Computed shear modulus, Debye temperature, volume per atom and maximum zone-centre phonon frequency without LO shift for crystals of space group Cm that contain tin

For 13 crystals of space group Cm that contain tin, the table gives the shear modulus, Debye temperature, volume per atom and maximum zone-centre phonon frequency without LO shift. The calculations used GFN1-xTB as implemented in tblite.

| crystal | shear modulus (GPa) | elastic Debye temperature (K) | volume per atom (Å³) | max. phonon at Γ, no LO shift (cm⁻¹) |
|---|---|---|---|---|
| Si2GeSn5 | 19.12 | 209.78 | 29.1 | 347.82 |
| SiGe2Sn3 | 21.24 | 222.07 | 27.9 | 363.85 |
| SiGe4Sn5 | 23.12 | 227.60 | 28.0 | 347.12 |
| SiGe8Sn | 32.52 | 294.45 | 24.7 | 320.06 |
| Si5Ge8Sn3 | 32.35 | 305.43 | 24.7 | 357.69 |
| Si5Ge5Sn2 | 33.34 | 322.68 | 24.3 | 428.63 |
| Si5GeSn2 | 30.68 | 323.70 | 24.3 | 458.38 |
| Si7Ge4Sn3 | 33.45 | 327.96 | 24.5 | 467.21 |
| Si5Ge3Sn2 | 34.98 | 336.52 | 24.2 | 446.81 |
| Si6Ge5Sn | 34.99 | 351.25 | 23.6 | 465.12 |
| Si5Ge4SnC2 | 44.97 | 408.19 | 19.0 | 695.49 |
| Si3SnC4 | 114.86 | 739.72 | 11.7 | 806.08 |
| Si4SnC5 | 121.78 | 788.52 | 11.6 | 832.81 |

The shear modulus is highest for Si4SnC5 and lowest for Si2GeSn5. In general, a higher Debye temperature goes with a higher shear modulus, with some exceptions.

Compare Si5GeSn2 and SiGe8Sn. The Debye temperature is 323.70 K for Si5GeSn2 and 294.45 K for SiGe8Sn. The shear modulus of Si5GeSn2, 30.68 GPa, is nevertheless lower than that of SiGe8Sn, 32.52 GPa. For the 3 crystals that contain carbon, the mean shear modulus is 93.87 GPa, against 29.58 GPa for the rest.